The table below lists the maximum shift of a host atom and outward shift of the neighbours of 7 tin vacancies, calculated with PBEsol in the unnamed code.

| crystal | crystal structure | defect | max. shift of a host atom (Å) | mean outward shift of neighbours (Å) |
|---|---|---|---|---|
| Ge2Sn | P3m1 | Sn vacancy (site 2 of 2), cell of 23 atoms | 2.254 | −0.7 |
| Si5GeSn2 | R3m | Sn vacancy (site 3 of 4), cell of 47 atoms | 0.861 | −0.7 |
| Ge2Sn3C | P3m1 | Sn vacancy (next to 1 C), cell of 23 atoms | 0.736 | −0.1 |
| ScAgSn | P-62m | Sn vacancy (next to 6 Ag and 3 Sc), cell of 26 atoms | 0.523 | −0.3 |
| Si4Ge3Sn4C5 | Pm | Sn vacancy (site 1 of 4), cell of 31 atoms | 0.329 | 0.2 |
| SiGeSn2O8 | P2/m | Sn vacancy, cell of 47 atoms | 0.195 | 0.0 |
| Mg2SnS3 | Immm | Sn vacancy, cell of 29 atoms | 0.148 | 0.0 |

We can see a general tendency here: where the maximum shift of a host atom is larger, the outward shift of the neighbours is mostly smaller. The Sn vacancy in Si4Ge3Sn4C5 is one case that doesn't fit. Its maximum shift of a host atom of 0.329 Å is larger than the 0.148 Å of the Sn vacancy in Mg2SnS3. Its outward shift of the neighbours of 0.2 Å is larger than the 0.0 Å of the Sn vacancy in Mg2SnS3.